# On the Fermi velocity, volume per atom and density of states near the Fermi level of crystals that contain nickel

The table below lists the Fermi velocity, volume per atom and density of states near the Fermi level of 14 crystals that contain nickel, all calculated at the LDA level with GPAW.

```
crystal      structure  mean Fermi velocity (×10⁵ m/s)  volume per atom (Å³)  DOS within 0.2 eV of the Fermi level (states/eV per atom)
NiSi         CsCl type                             7.1                  10.8                                                      0.267
ZnGaNiBi          P3m1                             8.2                  17.7                                                      0.367
Mg3Ni       Cu3Au type                             7.7                  16.4                                                      0.408
AlNi2Ag        Heusler                             5.5                  12.2                                                      0.550
NiPdSi    half-Heusler                             7.1                  13.7                                                      0.561
ScInNi2        Heusler                             5.0                  14.2                                                      0.586
Al2NiRh        Heusler                             5.1                  12.3                                                      0.587
NiSe         NiAs type                             4.3                  14.3                                                      0.603
HfNi              Cmcm                             3.4                  15.2                                                      0.621
ZrNi              Cmcm                             3.2                  15.6                                                      0.685
NiW3        Cu3Au type                             5.7                  14.0                                                      0.746
NiW             P4/mmm                             4.4                  12.6                                                      0.877
TiCoNiIr          Pmmm                             2.9                  11.9                                                      0.929
NiS             P4/nmm                             3.5                  15.0                                                      1.028
```

As far as these crystals are concerned, the volume per atom and the Fermi velocity seem to vary independently.